## Computed formation energy and bulk modulus of crystals of space group Pm

Gathered in the table are 16 crystals of space group Pm, together with their formation energy and bulk modulus as calculated with UPET using PET-OMAD-S.

| crystal | formation energy (eV/atom) | bulk modulus (GPa) |
|---|---|---|
| Pb3C | 0.678 | 20 |
| Li4Cd2GeSnS8 | -0.869 | 39 |
| MgZn2CdS4 | -0.905 | 65 |
| Ga2InBAs4 | -0.057 | 69 |
| TaNbSbPS2 | -0.752 | 90 |
| YAlIn2N4 | -0.723 | 137 |
| HfTi3Si3Ge | -0.806 | 141 |
| ZrTi3Si4 | -0.879 | 143 |
| ZrHf2TiSi4 | -0.907 | 144 |
| Si3Ge2SnN8 | -0.566 | 151 |
| Ti3TaSi4 | -0.791 | 157 |
| Al6AsN5 | -1.074 | 157 |
| Y2Al3Ga3N8 | -1.085 | 158 |
| Ti2PtMoSi4 | -0.548 | 164 |
| Nb5Pt3Si8 | -0.557 | 176 |
| Al3GaInB3N8 | -0.849 | 224 |

Within this table, the formation energy and the bulk modulus show no clear relation to each other.

Calculations of this kind do not show whether all of these crystals can be made, and some of them exist only on paper.